### Crystals that contain gold and their calculated elastic constant C11 and volume per atom

The following table gives elastic constant C11 and volume per atom for 11 crystals that contain gold. The values were obtained from LDA calculations performed with GPAW 26.7.0.

```
crystal                C11 (GPa)  volume per atom (Å³)
VAu3 (Cu3Au type)         194.83                16.357
NbAu7 (Im-3m)             188.70                16.940
LiAu3 (Cu3Au type)        178.76                15.642
ZrAlAu (half-Heusler)     203.60                19.915
Au2O (Pn-3m)              133.56                17.069
CdAu3 (Cu3Au type)        184.56                17.149
AgAu2Sn (P-6m2)            99.59                20.563
Ag3Au (Cu3Au type)        180.05                16.186
Li3Au (Fm-3m)              44.37                14.416
Al2AuPd (Heusler)         188.49                14.613
Nb7Au (Im-3m)             304.20                16.878
```

In terms of elastic constant C11, Nb7Au (304.20 GPa) and Li3Au (44.37 GPa) mark the two ends of the range. For these crystals, elastic constant C11 and volume per atom vary largely independently of one another.

Densities from LDA are usually slightly too high, because the calculated volumes are somewhat smaller than those measured.